## Calculated volumes per atom of crystals of space group P3m1

The volumes per atom of 9 crystals of space group P3m1 appear in the table that follows. They come from calculations with PET-OMAD-S, carried out in UPET 0.3.1. Unlike the other columns, the mean atomic mass needs no calculation beyond the formula itself.

\begin{tabular}{lrr}
\hline
crystal & volume per atom (Å³) & mean atomic mass (u) \\
\hline
AlRh & 14.195 & 64.95 \\
Mg3ZnO4 & 11.888 & 25.29 \\
Y2GaN3 & 15.725 & 48.26 \\
Zn2Cd2Te2SeS & 27.168 & 90.23 \\
Ge2Sn & 26.644 & 87.99 \\
NbW & 17.105 & 138.37 \\
Si3SnC4 & 11.680 & 31.38 \\
Al6CoCu2Ag & 14.830 & 45.58 \\
Zn2Hg2As2BrCl & 26.171 & 99.64 \\
\hline
\end{tabular}

No crystal in the table exceeds the volume per atom of Zn2Cd2Te2SeS, which is 27.168 Å³, and none falls below that of Si3SnC4, which is 11.680 Å³. Crystals with a larger volume per atom tend, on the whole, to have a higher mean atomic mass as well. Compare Zn2Cd2Te2SeS with NbW: Zn2Cd2Te2SeS has the larger volume per atom, 27.168 Å³ as against 17.105 Å³, and yet its mean atomic mass (90.23 u) is lower than that of NbW (138.37 u).

Calculations of this sort leave open whether all of these crystals can be made. Some of them exist only on paper.